**Transverse speed of sound, Young's modulus, longitudinal speed of sound and elastic constant C44 for a set of crystals that contain oxygen**

The table lists the transverse speed of sound, Young's modulus, longitudinal speed of sound and elastic constant C44 of 12 crystals that contain oxygen, calculated with MACE-MPA-0 in MACE 0.3.16. These results say nothing about whether every crystal listed can be made. Some of them exist only on paper.

```
crystal             transverse speed of sound (km/s)  Young's modulus (GPa)  longitudinal speed of sound (km/s)  C44 (GPa)
ScAl2InO6 (P-3m1)                              4.487                  242.9                               8.159      125.4
Ba2TaGaO6 (Fm-3m)                              3.209                  199.3                               5.734      103.4
K2NbSbO6 (Fm-3m)                               4.698                  262.3                               7.723       94.7
La2TiGaO6 (P4/mmm)                             3.571                  223.9                               6.783       82.0
KLaSn2O6 (Fm-3m)                               3.729                  215.5                               6.466       76.6
YAlGaInO6 (R3)                                 3.577                  193.1                               6.413       71.1
Sr2TiReO6 (Fm-3m)                              3.381                  198.6                               6.393       66.2
SrHfSi3O9 (P-6c2)                              3.532                  134.0                               6.423       52.9
NaTa2BiO6 (Fm-3m)                              2.865                  191.6                               5.735       48.7
Y2GaTlO6 (R3)                                  2.680                  129.3                               5.484       45.0
Sr3PbO (Pm-3m)                                 2.414                   80.7                               3.937       38.5
MgZn5O6 (P31m)                                 2.848                  110.2                               6.051       36.2
```

At 4.698 km/s, the transverse speed of sound of K2NbSbO6 is the highest in the table. At 2.414 km/s, that of Sr3PbO is the lowest. In most cases, the crystals with the higher transverse speed of sound also have the higher longitudinal speed of sound. Compare Ba2TaGaO6 with MgZn5O6: transverse speed of sound 3.209 km/s against 2.848 km/s, longitudinal speed of sound 5.734 km/s against 6.051 km/s. The transverse speed of sound of Ba2TaGaO6 is higher, and still its longitudinal speed of sound is lower.